Calculated volume per atom and density for crystals that contain tellurium

VASP calculations with PBEsol+D3(BJ) gave the volume per atom and density of the 10 crystals that contain tellurium set out in the table. No calculation was needed for the mean atomic mass, which is fixed by the formula.

```
crystal	volume per atom (Å³)	mean atomic mass (u)	density (g/cm³)
BiTe (R-3m)	30.14	168	9.27
BiTe (rock salt)	31.48	168	8.88
PdTe2 (CdI2 type)	22.70	121	8.82
MoTe2 (P6_3/mmc)	22.71	117	8.56
SnTe3 (Fm-3m)	25.83	125	8.06
CuTe (Pmmn)	19.93	96	7.96
SnTe (CsCl type)	25.86	123	7.91
TiTe2 (CdI2 type)	23.54	101	7.13
Ge2Sb2Te5 (P-3m1)	27.58	114	6.87
TiTe2 (P4/mmm)	26.99	101	6.21
```

The density is highest for BiTe (R-3m) (9.27 g/cm³) and lowest for TiTe2 (P4/mmm) (6.21 g/cm³). Where the density is higher, the mean atomic mass is mostly higher as well, though not in every case. It does not hold for CuTe against Ge2Sb2Te5: density 7.96 g/cm³ against 6.87 g/cm³, but mean atomic mass 96 u against 114 u, so the mean atomic mass of CuTe is lower. The atoms of Ge2Sb2Te5 are heavier than those of CuTe but occupy 27.58 Å³ each against 19.93 Å³. The extra room is what makes Ge2Sb2Te5 the less dense crystal.